# Surface energy and mean nearest-neighbour distance in films with (010) faces that contain tellurium

Here we collect the surface energy and mean nearest-neighbour distance of 7 films with (010) faces that contain tellurium. The values come from calculations with PET-OMat-S, run in UPET.

| crystal | crystal structure | film | surface energy (J/m²) | mean nearest-neighbour distance (Å) |
|---|---|---|---|---|
| FeTe2(010) | Pnnm | 12.3 Å | 0.7 | 2.518 |
| RuTe2(010) | Pnnm | 9.6 Å | 0.8 | 2.597 |
| Ti2SiTe6(010) | C2/m | 5.4 Å | 0.4 | 2.646 |
| CrFeTe2(010) | Imm2 | 11.4 Å | 0.7 | 2.649 |
| Sc2GeTe2Se2(010) | Imm2 | 11.4 Å | 0.1 | 2.695 |
| BiSb3Te3Se3(010) | Cm | 8.3 Å | 0.2 | 2.708 |
| Ge4SnTe4S(010) | Cm | 4.2 Å | 0.2 | 2.717 |

- The smallest mean nearest-neighbour distance belongs to FeTe2(010) (2.518 Å). The largest belongs to Ge4SnTe4S(010) (2.717 Å).
- The mean nearest-neighbour distance tends to fall as the surface energy rises. When the surface energy is higher, the mean nearest-neighbour distance is mostly smaller.
- Ge4SnTe4S(010) and Sc2GeTe2Se2(010) break the pattern. The surface energy is 0.2 J/m² for Ge4SnTe4S(010) and 0.1 J/m² for Sc2GeTe2Se2(010). The mean nearest-neighbour distance is 2.717 Å for Ge4SnTe4S(010) and 2.695 Å for Sc2GeTe2Se2(010), so that of Ge4SnTe4S(010) is larger.